### A table of lattice parameter a and elastic constant C44 for crystals of space group Pm-3m that contain carbon

Below are 14 crystals of space group Pm-3m that contain carbon with their lattice parameter a and elastic constant C44, each calculated with PET-MAD-S 1.6 using UPET.

| crystal | a (Å) | C44 (GPa) |
|---|---|---|
| La3YC | 5.33 | 15 |
| La3TlC | 5.20 | 38 |
| La3AlC | 5.18 | 38 |
| Ca3TeC | 4.99 | 40 |
| In4CN3 | 4.69 | 105 |
| Zr3TaC4 | 4.65 | 130 |
| Sc3CdC | 4.53 | 72 |
| Sc3SnC | 4.52 | 70 |
| HfTa3C4 | 4.50 | 103 |
| Nb4C3N | 4.49 | 74 |
| TaNb3C4 | 4.49 | 77 |
| Ta3NbC4 | 4.47 | 85 |
| Mg3GaC | 4.37 | 33 |
| V4C | 3.95 | 9 |

Sorting the crystals by lattice parameter a does not put them in any recognizable order of elastic constant C44. In this table, La3YC has the largest lattice parameter a, at 5.33 Å, and V4C the smallest, at 3.95 Å.